We calculate the outward shift of the neighbours and maximum shift of a host atom of 10 point defects in crystals that contain silicon with r2SCAN, using GPAW, and collect the results in the table below.

| crystal | crystal structure | defect | mean outward shift of neighbours (Å) | max. shift of a host atom (Å) |
|---|---|---|---|---|
| SiGe2 | P3m1 | Ge vacancy (site 8 of 8), cell of 35 atoms | -0.35 | 0.392 |
| Si5C3 | P-43m | Si-on-C antisite, cell of 32 atoms | 0.30 | 0.315 |
| Ru4SiGe3 | R3 | Ru-on-Si antisite, cell of 32 atoms | 0.06 | 0.303 |
| SiC | P6_3mc | C-on-Si antisite (site 2 of 2), cell of 32 atoms | -0.17 | 0.200 |
| RhSi | P2_13 | Rh vacancy, cell of 31 atoms | -0.03 | 0.162 |
| Si15Ge | Amm2 | Si vacancy (site 7 of 8), cell of 31 atoms | -0.10 | 0.143 |
| WMo2Si6 | C222 | W vacancy, cell of 35 atoms | -0.07 | 0.121 |
| HfSiS | P4/nmm | Hf vacancy, cell of 23 atoms | 0.01 | 0.120 |
| Si3Ge3N8 | R-3m | Ge-on-Si antisite (4-fold site), cell of 28 atoms | 0.07 | 0.077 |
| Si9Ge | Cm | Ge-on-Si antisite (site 1 of 9), cell of 30 atoms | 0.04 | 0.037 |

The maximum shift of a host atom ranges from 0.037 Å for the Ge-on-Si antisite in Si9Ge up to 0.392 Å for the Ge vacancy in SiGe2. This set of crystals shows no clear link between maximum shift of a host atom and outward shift of the neighbours.